Results for crystals of space group Pmn2_1: calculated density and volume per atom

Calculations with LDA in VASP provided the density and volume per atom of 11 crystals of space group Pmn2_1, which are presented in the following table. The mean atomic mass given in the table is not a calculated quantity. It follows directly from the chemical formula.

```json
[
  {"crystal": "InHO2", "density (g/cm³)": 6.4, "volume per atom (Å³)": 9.6, "mean atomic mass (u)": 37.0},
  {"crystal": "TiGeO4", "density (g/cm³)": 5.3, "volume per atom (Å³)": 9.7, "mean atomic mass (u)": 30.7},
  {"crystal": "GeSnO4", "density (g/cm³)": 6.7, "volume per atom (Å³)": 10.5, "mean atomic mass (u)": 42.6},
  {"crystal": "AlNi2Sb", "density (g/cm³)": 7.9, "volume per atom (Å³)": 14.0, "mean atomic mass (u)": 66.5},
  {"crystal": "HfTi3Si4", "density (g/cm³)": 6.1, "volume per atom (Å³)": 14.8, "mean atomic mass (u)": 54.3},
  {"crystal": "IrAsS", "density (g/cm³)": 10.0, "volume per atom (Å³)": 16.5, "mean atomic mass (u)": 99.7},
  {"crystal": "NiPdSn2", "density (g/cm³)": 9.7, "volume per atom (Å³)": 17.3, "mean atomic mass (u)": 100.6},
  {"crystal": "MgAl2InSi2", "density (g/cm³)": 3.8, "volume per atom (Å³)": 18.3, "mean atomic mass (u)": 41.5},
  {"crystal": "WSe2", "density (g/cm³)": 9.4, "volume per atom (Å³)": 20.1, "mean atomic mass (u)": 113.9},
  {"crystal": "GaInAs2", "density (g/cm³)": 5.6, "volume per atom (Å³)": 24.7, "mean atomic mass (u)": 83.6},
  {"crystal": "HgCdSe2", "density (g/cm³)": 7.0, "volume per atom (Å³)": 27.8, "mean atomic mass (u)": 117.7}
]
```

A positive relation between mean atomic mass and volume per atom is apparent. Crystals whose mean atomic mass is higher generally have a larger volume per atom, though not in every case. An exception is AlNi2Sb. Its mean atomic mass (66.5 u) is higher than that of MgAl2InSi2 (41.5 u), yet its volume per atom, 14.0 Å³, is smaller than the 18.3 Å³ of MgAl2InSi2. Crystals that contain oxygen, 3 in number, show a mean volume per atom of 9.9 Å³, while the others show 19.2 Å³.